Lattice parameter a, band gap and lattice parameter b of crystals of space group Imm2 that contain germanium

Calculations with revTPSS in VASP gave the lattice parameter a, band gap and lattice parameter b of the 6 crystals of space group Imm2 that contain germanium listed here.

| crystal | a (Å) | band gap (eV) | b (Å) |
|---|---|---|---|
| Hf2SiGeO8 | 6.4551 | 2.41 | 6.54 |
| Zr2SiGeO8 | 6.4725 | 2.33 | 6.56 |
| SiGeSn2O8 | 6.4599 | 1.67 | 6.50 |
| VW3Si4Ge4 | 4.5632 | 0.00 | 9.13 |
| VMo3Si4Ge4 | 4.5620 | 0.00 | 9.13 |
| Ti3VSi4Ge4 | 4.5807 | 0.00 | 9.13 |

Of all entries, the lattice parameter a of Zr2SiGeO8 was largest (6.4725 Å), and that of VMo3Si4Ge4 was smallest (4.5620 Å). A larger band gap generally went together with a larger lattice parameter a. Hf2SiGeO8 was an exception when compared with Zr2SiGeO8. Its band gap was larger, 2.41 eV against 2.33 eV, and yet its lattice parameter a was smaller, 6.4551 Å against 6.4725 Å.